**Point defects in crystals that contain cobalt, calculated maximum atomic spin moment and density of states near the Fermi level**

Below are maximum atomic spin moment and density of states near the Fermi level of 9 point defects in crystals that contain cobalt. All values were calculated with RPBE in VASP 6.6.1. Relaxation of the structures was done earlier, with PBEsol.

| crystal | crystal structure | defect | max. spin moment of an atom (μB) | DOS within 0.4 eV of the Fermi level (states/eV per atom) |
|---|---|---|---|---|
| Al4CoNiPt2 | Amm2 | 25% Cu, +1.5% biaxial strain in the (001) plane | 0.476 | 0.438 |
| FeCoB | Ima2 | 25% C | 2.002 | 0.801 |
| Fe5Co2Ni3 | P2/m | 20% Pt | 2.735 | 0.932 |
| Co | fcc | Co vacancy, cell of 26 atoms | 1.690 | 1.117 |
| Fe8Co3Ni | Pm-3m | Ni-on-Co antisite, cell of 24 atoms | 2.738 | 0.870 |
| CoNiRu2 | Pmmm | 25% Fe | 2.420 | 1.305 |
| HfCo2 | cubic Laves | Ni-doped, cell of 24 atoms | 0.591 | 1.209 |
| Mn2CoIrGe2 | P-6m2 | Ru-doped, cell of 36 atoms | 2.922 | 0.700 |
| CoO | R-3m | Li-doped, cell of 28 atoms | 2.390 | 0.852 |

Of all entries, CoNiRu2 with 25% Fe has the highest density of states near the Fermi level, 1.305 states/eV per atom, and Al4CoNiPt2 with 25% Cu the lowest density of states near the Fermi level, 0.438 states/eV per atom. No clear relation between maximum atomic spin moment and density of states near the Fermi level shows in this table. With maximum atomic spin moment at 2.420 μB for CoNiRu2 with 25% Fe and 2.390 μB for Li-doped CoO, density of states near the Fermi level still separates them: 1.305 states/eV per atom and 0.852 states/eV per atom.